The following table contains calculated values of mean nearest-neighbour distance, formation energy and minimum optical phonon frequency for 9 crystals that contain cobalt. The calculations were carried out in the unnamed plane-wave code with HSE06. Unlike the other values, the mean atomic mass is not a calculated result. It is taken from the formula.

```
crystal              mean atomic mass (u)  mean nearest-neighbour distance (Å)  formation energy (eV/atom)  min. optical phonon at Γ (cm⁻¹)
AlGa4Co5 (P4/mmm)                    60.1                               2.4513                       -0.14                            86.00
Nb2Co3Mo (R-3m)                      76.4                               2.5311                        0.29                            82.14
Nb3Co2Cu (P4/mmm)                    76.7                               2.6442                        0.24                            85.19
CoCuAgSn (Pmmm)                      87.3                               2.6324                        0.33                            73.85
InCo4Sn2Sb (I4/mmm)                  88.7                               2.5145                        0.62                           -88.12
MnCoIrGe (F-43m)                     94.7                               2.5819                       -0.47                           177.04
FeCo2Pb (Heusler)                    95.2                               2.6554                        0.10                           123.86
CoAuSn4 (P4/mmm)                    121.8                               2.7239                        0.06                            62.53
CoAuSn (I4/mmm)                     124.9                               2.6491                        0.30                            67.93
```

A higher formation energy mostly goes with a lower minimum optical phonon frequency in this table, but not in every case. An exception to this tendency is formed by Nb2Co3Mo and CoAuSn4. The formation energy of Nb2Co3Mo is higher (0.29 eV/atom against 0.06 eV/atom), yet its minimum optical phonon frequency (82.14 cm⁻¹) is higher than that of CoAuSn4 (62.53 cm⁻¹).

For MnCoIrGe, the minimum optical phonon frequency is highest in the table, at 177.04 cm⁻¹. For InCo4Sn2Sb, it is lowest, at -88.12 cm⁻¹. A mean minimum optical phonon frequency of 29.05 cm⁻¹ is found for the 4 crystals that contain tin, and one of 110.85 cm⁻¹ for all the others. When the phonon frequencies are read from this table, any negative value is to be understood as an imaginary frequency. A structure with an imaginary frequency is not stable in this form.